The table below gives the volume per atom and density of 16 crystals of space group P3m1, as calculated with CHGNet 0.3.0 in the chgnet package. No calculation was needed for the mean atomic mass, since it follows from the formula.

```
crystal     volume per atom (Å³)  mean atomic mass (u)  density (g/cm³)
LaYIn2O6                    14.0                 55.35              6.5
GaAlAs2                     23.7                 61.64              4.3
Ce2YScO6                    14.0                 51.01              6.0
La2LuYO6                    14.9                 63.77              7.1
CdHgS2                      26.6                 94.28              5.9
Al7GaN8                     10.7                 23.17              3.6
SrCeO3                      15.8                 55.15              5.8
TaSiSnC                     17.1                 84.94              8.3
MgZn4Cd3O8                  14.1                 46.94              5.5
Si5Ge3                      21.6                 44.79              3.4
Al3InP4                     21.9                 39.96              3.0
AlInP2                      23.1                 50.94              3.7
MgZnTe2                     31.9                 86.22              4.5
FeCuSeO                     16.5                 53.59              5.4
GaAlP2                      20.9                 39.66              3.2
CdZnS2                      23.2                 60.48              4.3
```

- A tendency can be seen for the density to be higher where the mean atomic mass is higher.
- Against this tendency, GaAlAs2 has a higher mean atomic mass than Ce2YScO6 (61.64 u against 51.01 u) and still a lower density (4.3 g/cm³ against 6.0 g/cm³).
- Although the atoms of GaAlAs2 are heavier, it is the less dense of the two because they take up more room, with a volume per atom of 23.7 Å³ against 14.0 Å³ for Ce2YScO6. Density is the mean atomic mass divided by the volume per atom, so the larger volume outweighs the extra mass.
- The mean atomic mass is almost equal for Ce2YScO6 (51.01 u) and AlInP2 (50.94 u), whereas the density differs clearly, at 6.0 g/cm³ against 3.7 g/cm³.
- The mean density is 3.6 g/cm³ among the 5 crystals that contain aluminium and 5.7 g/cm³ among the others.
- The highest density in the table is found for TaSiSnC (8.3 g/cm³), and the lowest for Al3InP4 (3.0 g/cm³).